### Results for crystals that contain fluorine: density, birefringence and electronic permittivity

For this sheet I ran PBE calculations in the unnamed plane-wave code on 12 crystals that contain fluorine. The table gives the resulting density, birefringence and electronic permittivity.

```
crystal,structure,density (g/cm³),"birefringence, extraordinary less ordinary index",electronic relative permittivity
CdF2,P4_2/mnm,5.2,0.04,2.58
Cs2PtF6,P-3m1,5.2,-0.04,2.40
BaLiF3,cubic perovskite,5.1,0.00,2.59
Ba2IBrF2,P4mm,5.0,-0.05,3.37
CsTlSnF6,P3m1,4.9,-0.07,2.30
CaCdF4,P4/mmm,4.6,-0.01,2.53
SrF2,fluorite,4.2,0.00,2.22
Li2SnF6,P-31m,4.0,0.00,2.25
Ca3CdF8,Pm-3m,3.8,0.00,2.39
MgF2,fluorite,3.3,0.00,2.14
NaF,rock salt,2.7,0.00,1.86
LiHF2,R-3m,2.1,0.10,1.90
```

Crystals with a higher density mostly have a higher electronic permittivity as well. I note an exception in Cs2PtF6 and Ba2IBrF2: Cs2PtF6 has the higher density (5.2 g/cm³, against 5.0 g/cm³ for Ba2IBrF2), while its electronic permittivity of 2.40 is lower than the 3.37 of Ba2IBrF2. The same happens for SrF2 and Ca3CdF8. Of the two, SrF2 has the higher density (4.2 g/cm³, compared with 3.8 g/cm³ for Ca3CdF8), and still its electronic permittivity, 2.22, is lower than the 2.39 I get for Ca3CdF8. For BaLiF3 the density is 5.1 g/cm³, for Ba2IBrF2 it is 5.0 g/cm³, nearly the same value. The electronic permittivity, in contrast, is 2.59 for BaLiF3 and 3.37 for Ba2IBrF2.